Calculations with PBE in PySCF 2.15.1 provide the minimum direct gaps of the 9 crystals that contain selenium gathered in the table below. It should be said that the structures were not relaxed in these calculations but had been relaxed beforehand with rev-vdW-DF2. The column of mean atomic masses is derived from the formulae and does not depend on the calculations.

| crystal | structure | minimum direct gap (eV) | mean atomic mass (u) |
|---|---|---|---|
| Ge2SbAsSe5 | P3m1 | 0.21 | 82 |
| Sn4TeSeS2 | Pmm2 | 0.35 | 93 |
| WMoTe2Se2 | P-6m2 | 0.41 | 115 |
| Ge4TeSeS2 | Pmm2 | 0.46 | 70 |
| Pb4TeSeS2 | Pmm2 | 0.47 | 137 |
| SnSe | Pnma | 0.65 | 99 |
| CrSe2 | P6_3/mmc | 0.73 | 70 |
| WMoSe3S | P3m1 | 0.93 | 91 |
| WSe2 | R3m | 1.64 | 114 |

The largest minimum direct gap in the table belongs to WSe2 and the smallest to Ge2SbAsSe5, the two values being 1.64 eV and 0.21 eV. No clear connection between the minimum direct gap and the mean atomic mass can be made out in this table.

The calculations leave open whether all of the crystals considered can be made, and a number of them exist only on paper.